## Crystals that contain nitrogen compared by formation energy, density and volume per atom

The table below lists the formation energy, density and volume per atom of 9 crystals that contain nitrogen. I calculated all values with PET-MAD-S 1.6 in UPET.

```
crystal           formation energy (eV/atom)  density (g/cm³)  volume per atom (Å³)
CsCuSnN2 (P-4m2)                      0.3431             5.72                19.918
CaSnN2 (R-3m)                        -0.0416             4.04                19.195
RbTiCuN2 (P-4m2)                     -0.6778             4.44                16.821
Ba2Ti2N3F3 (Cm)                      -2.4372             5.39                14.464
AlGa2AsN2 (P3m1)                     -0.5479             5.27                14.141
Ga6PN5 (P3m1)                        -0.5115             5.71                12.586
W2N (I4_1/amd)                       -0.0983            17.51                12.064
ZrHfNbN3 (P3m1)                      -1.6838             9.69                11.559
Tc2N (P6_3/mmc)                      -0.2379            10.34                11.233
```

Of all the crystals in the table, W2N has the highest density, 17.51 g/cm³. The lowest density, 4.04 g/cm³, belongs to CaSnN2. I see a general tendency for the density to be lower when the volume per atom is larger. It is a tendency, not a law.

The rule does not hold for CsCuSnN2 compared with AlGa2AsN2. Its volume per atom is larger (19.918 Å³ versus 14.141 Å³), but its density is higher (5.72 g/cm³ versus 5.27 g/cm³). Why is CsCuSnN2 denser than AlGa2AsN2 when its volume per atom is larger? Its atoms are heavier on average, 69 u compared with 45 u. Density is simply the mean atomic mass divided by the volume per atom, and here the mass wins.